# Fermi velocity and maximum zone-centre phonon frequency without LO shift across crystals of three elements

The table lists the Fermi velocity and maximum zone-centre phonon frequency without LO shift of 9 crystals of three elements, calculated with r2SCAN+rVV10 in the unnamed code.

```
crystal            mean Fermi velocity (×10⁵ m/s)  max. phonon at Γ, no LO shift (cm⁻¹)
SnBiBr (P3m1)                                 8.1                                   143
SnSbBr (P3m1)                                 3.0                                   172
NiCu2Pb (Heusler)                             7.0                                   178
Ti2CdPb (Pmmm)                                3.5                                   231
Ti2ZnSn (Pmmm)                                3.6                                   275
AlRu2Mo (Heusler)                             2.6                                   323
TaNbP2 (P-6m2)                                4.2                                   403
Be2PtRu (P4/mmm)                              5.1                                   502
CuSnO2 (P4mm)                                 5.0                                   576
```

Across these crystals, maximum zone-centre phonon frequency without LO shift and Fermi velocity do not follow each other in any clear way. SnBiBr tops the table in Fermi velocity with 8.1 ×10⁵ m/s, while AlRu2Mo is at the bottom with 2.6 ×10⁵ m/s.